# Computed outward shift of the neighbours, maximum shift of a host atom and defect formation energy for point defects in crystals that contain niobium

The table gives the outward shift of the neighbours, maximum shift of a host atom and defect formation energy of 13 point defects in crystals that contain niobium, all of which I computed at the PET-OMat-S level using UPET 0.3.1.

| crystal | crystal structure | defect | mean outward shift of neighbours (Å) | max. shift of a host atom (Å) | defect formation energy (eV) |
|---|---|---|---|---|---|
| Ti2NbMoN4 | P3m1 | N vacancy (next to 3 Nb and 3 Ti), cell of 31 atoms | 0.04 | 0.045 | 3.204 |
| NbCrN | P4/nmm | Cr-on-Nb antisite, cell of 24 atoms | -0.07 | 0.079 | 1.496 |
| TaNb2P3 | Cm | Nb vacancy (site 4 of 4), cell of 35 atoms | -0.04 | 0.066 | 3.654 |
| TiNb4CN4 | C2/m | Nb vacancy (next to 2 C and 4 N), cell of 29 atoms | 0.02 | 0.156 | 1.307 |
| TaNbC2 | R-3m | Ta-on-Nb antisite, cell of 32 atoms | -0.02 | 0.023 | -0.251 |
| TaNb3N4 | Pmm2 | Nb-on-Ta antisite, cell of 32 atoms | 0.02 | 0.020 | 0.083 |
| NbCr2 | cubic Laves | Cr-on-Nb antisite, cell of 24 atoms | -0.02 | 0.031 | 1.293 |
| Nb3Rh | Pm-3n | Rh vacancy, cell of 31 atoms | 0.01 | 0.011 | 4.100 |
| TaNbC | P3m1 | Nb-on-Ta antisite, cell of 27 atoms | 0.01 | 0.014 | 0.205 |
| Nb3CN2 | Immm | C-on-N antisite, cell of 30 atoms | -0.07 | 0.092 | 0.808 |
| TaNbCo6 | P4/mmm | Co vacancy (next to 8 Co and 4 Nb), cell of 31 atoms | -0.01 | 0.060 | 1.771 |
| NbCo2 | cubic Laves | Nb-on-Co antisite, cell of 24 atoms | 0.05 | 0.110 | 1.392 |
| Nb2AlC | P6_3/mmc | Nb-on-Al antisite, cell of 32 atoms | 0.02 | 0.064 | 1.042 |

In these data, knowing the defect formation energy of a crystal says little about its outward shift of the neighbours.

The energies I report are for neutral defects, where the exchanged atoms come from or go to the pure elements.